Each row holds one of 13 point defects in crystals that contain lithium, with its distance to the site's neighbours and change in volume per atom as calculated by PBE in VASP.

| crystal | crystal structure | defect | mean distance to neighbours (Å) | change in volume (%) |
|---|---|---|---|---|
| Li4SeS | R-3m | N-doped, cell of 24 atoms | 2.284 | -5.024 |
| Li6LaYBi4 | P2/m | Ge-doped, cell of 24 atoms | 3.004 | -2.581 |
| Na2LiSc3S6 | P2/m | Zr-doped, cell of 24 atoms | 2.629 | -0.416 |
| LiAgF2 | P3m1 | Ni-doped, cell of 36 atoms | 2.007 | -0.264 |
| NaLiSc2Te4 | P4/mmm | 6.25% Br | 3.035 | -0.257 |
| Li2F | CdI2 type | O-doped, cell of 27 atoms | 1.887 | 1.236 |
| Li5CuSO2 | P4/mmm | As-doped, cell of 36 atoms | 2.672 | 1.585 |
| LiPt2 | cubic Laves | 12.5% Bi | 3.195 | 2.016 |
| Li2Se | antifluorite | 12.5% Zn, +0.5% biaxial strain in the (110) plane | 2.747 | 3.188 |
| Li2ZnSnSe4 | I-4 | Bi-doped, cell of 32 atoms | 2.836 | 4.147 |
| Li3Sb | Fm-3m | 4.17% Pb | 2.918 | 4.580 |
| Li2CuO2 | Immm | 25% F | 2.078 | 4.883 |
| Li6ClF5 | P2/m | S-doped, cell of 24 atoms | 2.453 | 5.114 |

Across these crystals, the distance to the site's neighbours and the change in volume per atom do not relate in any obvious pattern. For the 3 crystals that contain sulfur, the change in volume per atom averages -1.285 %, compared with 2.206 % for the rest.